The minimum direct gaps given here for 7 crystals that contain phosphorus were obtained by calculation, with revPBE+D3(BJ) as the method and Quantum ESPRESSO as the code. The geometries entering the workflow had already been relaxed using PBEsol, not the method of the property calculations. The mean atomic mass is taken from the chemical formula and does not depend on the calculations.

| crystal | structure | minimum direct gap (eV) | mean atomic mass (u) |
|---|---|---|---|
| AgBiPCl | Pmn2_1 | 0.762 | 95.82 |
| GaIn2AsP2 | Imm2 | 0.505 | 72.71 |
| CuBiPCl | Pmn2_1 | 0.881 | 84.74 |
| Ga6AsP5 | P3m1 | 1.402 | 54.01 |
| AlBPN | R3m | 1.716 | 20.69 |
| Ga5As3P2 | R3m | 0.984 | 63.53 |
| Al2GaInP4 | R3m | 1.337 | 45.30 |

For most pairs of crystals in the table, the one whose minimum direct gap is larger has the lower mean atomic mass. The tendency does not hold for AgBiPCl and GaIn2AsP2. Here the crystal with the larger minimum direct gap is AgBiPCl (0.762 eV against 0.505 eV), but the mean atomic mass of AgBiPCl (95.82 u) is higher than that of GaIn2AsP2 (72.71 u). The largest minimum direct gap in this set belongs to AlBPN (1.716 eV), and the smallest minimum direct gap belongs to GaIn2AsP2 (0.505 eV).